## Crystals of space group P-6m2: formation energies

This table holds calculated formation energies for 6 crystals of space group P-6m2. The method was PBEsol, and the program VASP 6.6.1. Unlike the other columns, the mean atomic mass was not calculated but derived from the formula.

| crystal | mean atomic mass (u) | formation energy (eV/atom) |
|---|---|---|
| HfTi7S8 | 48 | −1.6364 |
| Na2SnPbO4 | 54 | −1.3789 |
| Ti6GaSn | 59 | −0.3406 |
| Sc4AgPb | 82 | −0.2723 |
| NbW2C3 | 83 | −0.0663 |
| TlSb2P3 | 90 | 0.3061 |

Every crystal occupies the same position whether the table is ordered by mean atomic mass or by formation energy.